## Poisson's ratio and minimum direct gap of crystals that contain lead

Here we look at 14 crystals that contain lead. For each one, the Poisson's ratio and minimum direct gap were computed with r2SCAN+rVV10, using the unnamed plane-wave code, and the results are collected in the table.

| crystal | Poisson's ratio | minimum direct gap (eV) |
|---|---|---|
| PbCl2 (P3m1) | 0.324 | 3.4 |
| Sr2HfPbO6 (Fm-3m) | 0.276 | 3.3 |
| TaAlPb2O6 (Fm-3m) | 0.275 | 3.2 |
| ZrGePb2O6 (Amm2) | 0.308 | 3.0 |
| PbBr2 (P3m1) | 0.309 | 2.9 |
| ScPb2SbO6 (P4/mmm) | 0.266 | 2.7 |
| CdPbI4 (P3m1) | 0.298 | 2.7 |
| SnPbO3 (Cmcm) | 0.288 | 2.6 |
| Pb3I5Br (P3m1) | 0.303 | 2.5 |
| PbGeO3 (Cmcm) | 0.256 | 2.3 |
| Ca2PbO4 (Pbam) | 0.287 | 2.2 |
| PbSbS2Br (C2/m) | 0.333 | 1.6 |
| SiPbO3 (Cmcm) | 0.260 | 1.5 |
| RbPb2AsBr2 (P-6m2) | 0.310 | 0.4 |

It is worth checking whether Poisson's ratio and minimum direct gap are related. In this table they show no clear connection. Compare PbBr2 and RbPb2AsBr2. Their Poisson's ratio is almost identical (0.309 and 0.310), while their minimum direct gap differs clearly (2.9 eV and 0.4 eV).

It is worth remembering that not all of these crystals may be possible to make. Calculations like these cannot tell us that, and some exist only on paper.